Calculated values: density and minimum direct gap of crystals of space group P6_3/mmc

All values in the table were calculated with PBE in SIESTA 5.4.2 and give the density and minimum direct gap of 17 crystals of space group P6_3/mmc. Volumes from PBE are typically slightly larger than measured ones, which makes the densities slightly too low.

```
crystal  density (g/cm³)  minimum direct gap (eV)
LaAuO2               7.7                     2.85
BaPbO3               7.1                     0.86
CsInO2               6.6                     1.82
AlAgO2               6.0                     2.28
BaSnO3               5.9                     2.30
AlInO3               5.5                     2.29
AgCl                 4.5                     1.64
ScN                  3.6                     1.15
AlN                  3.4                     3.46
Li3Sb                3.0                     1.77
CsMgCl3              2.9                     5.14
MgO                  2.9                     3.12
GeO2                 2.6                     1.80
Na2O                 2.5                     1.50
Si                   2.3                     0.96
NaLiS                1.9                     3.03
Li3N                 1.6                     2.23
```

Of all entries, LaAuO2 has the highest density and Li3N the lowest density, with 7.7 g/cm³ and 1.6 g/cm³. The data show no clear connection between the density and the minimum direct gap. The mean density is 2.2 g/cm³ for the 3 crystals that contain lithium and 4.5 g/cm³ for the others.